Computed minimum direct gap and electron affinity of films with (001) faces

The table lists minimum direct gap and electron affinity for 16 films with (001) faces, calculated at the PBE level with GPAW. The crystal structures were relaxed beforehand with PBEsol.

```
crystal	crystal structure	film	minimum direct gap (eV)	electron affinity (eV)
OsSe2(001)	–	9 Å, Se at the surface	0.3	4.455
AlN(001)	rock salt	16.2 Å	3.4	1.356
PbSe(001)	rock salt	18.3 Å	0.8	3.474
SiGeO4(001)	P2_1	7.0 Å	3.0	5.044
MgZnO2(001)	–	8 Å, Zn at the surface	2.7	3.601
AlGaInN3(001)	P2_1	9.8 Å	1.7	4.446
PbTe(001)	rock salt	19.3 Å	0.9	3.608
HfO2(001)	rutile	11.2 Å	3.5	1.997
K2MgH2F2(001)	I4/mmm	13.3 Å	3.7	0.772
SiGeSn(001)	C2/m	5.3 Å, H-capped	1.4	3.433
BaLaYHfO6(001)	–	9 Å, Y at the surface	3.3	1.541
RbAuTe(001)	Pmma	21.6 Å	1.5	2.032
Li2CO3(001)	C2/c	5.6 Å	5.1	1.016
YScInN3(001)	–	10 Å, Y at the surface	0.5	2.295
Si(001)	C2/m	7.9 Å, H-capped	1.4	3.760
Zr3Hf2O10(001)	–	8 Å, Hf at the surface	3.1	2.276
```

Crystals with a larger minimum direct gap mostly have a smaller electron affinity, though not without exception. SiGeO4(001) and YScInN3(001) go against this tendency: SiGeO4(001) has the larger minimum direct gap (3.0 eV against 0.5 eV), yet its electron affinity is larger (5.044 eV against 2.295 eV).

The electron affinity ranges from 0.772 eV for K2MgH2F2(001) to 5.044 eV for SiGeO4(001). For the 3 crystals that contain silicon, the mean electron affinity comes to 4.079 eV, while the other crystals give 2.528 eV.